Table of volume per atom and density: crystals of two elements

Below are volume per atom and density for 9 crystals of two elements. The values come from PBE+D3(BJ) calculations run in VASP 6.6.1. The formula alone gives the mean atomic mass. It is not an output of the calculations.

| crystal | mean atomic mass (u) | volume per atom (Å³) | density (g/cm³) |
|---|---|---|---|
| TiCo (CsCl type) | 53.4 | 12.7 | 7.0 |
| AlSe4 (P4/mmm) | 68.6 | 23.0 | 4.9 |
| In3As (P4/mmm) | 104.8 | 24.4 | 7.1 |
| SnTe2 (P6_3mc) | 124.6 | 30.4 | 6.8 |
| HfC (rock salt) | 95.3 | 12.3 | 12.9 |
| WS2 (C2/m) | 82.7 | 17.4 | 7.9 |
| TlCl (rock salt) | 119.9 | 33.7 | 5.9 |
| SrBi3 (Cu3Au type) | 178.6 | 31.1 | 9.5 |
| PbO2 (rutile) | 79.7 | 14.5 | 9.1 |

TlCl has the largest volume per atom in the table, 33.7 Å³. HfC has the smallest, 12.3 Å³. The table shows a tendency: a higher mean atomic mass goes mostly with a larger volume per atom. Against the trend, HfC has a higher mean atomic mass than AlSe4, 95.3 u against 68.6 u, and a volume per atom that is smaller, 12.3 Å³ against 23.0 Å³.